Computed lattice parameter a, maximum zone-centre phonon frequency without LO shift and Young's modulus across crystals of the Cu3Au type that contain rhodium

All 6 crystals of the Cu3Au type that contain rhodium in the table were run with PET-OMat-S in UPET 0.3.1, and the columns give lattice parameter a, maximum zone-centre phonon frequency without LO shift and Young's modulus.

\begin{tabular}{lrrr}
\hline
crystal & a (Å) & max. phonon at Γ, no LO shift (cm⁻¹) & Young's modulus (GPa) \\
\hline
RhRu3 & 3.8111 & 169.0 & 449.3 \\
NbRh3 & 3.8985 & 205.2 & 343.1 \\
HfRh3 & 3.9381 & 200.1 & 276.0 \\
Co3Rh & 3.6215 & 219.7 & 208.9 \\
Rh3Ge & 3.8420 & 220.8 & 206.9 \\
Al3Rh & 3.8720 & 353.0 & 135.1 \\
\hline
\end{tabular}

For Al3Rh the Young's modulus is 135.1 GPa, the lowest in the set, whereas RhRu3 reaches 449.3 GPa, the highest. Mostly, the crystals with a higher maximum zone-centre phonon frequency without LO shift show a lower Young's modulus. An exception shows up with NbRh3, whose maximum zone-centre phonon frequency without LO shift of 205.2 cm⁻¹ is higher than that of HfRh3 (200.1 cm⁻¹). Its Young's modulus, 343.1 GPa, is nonetheless higher than the 276.0 GPa of HfRh3.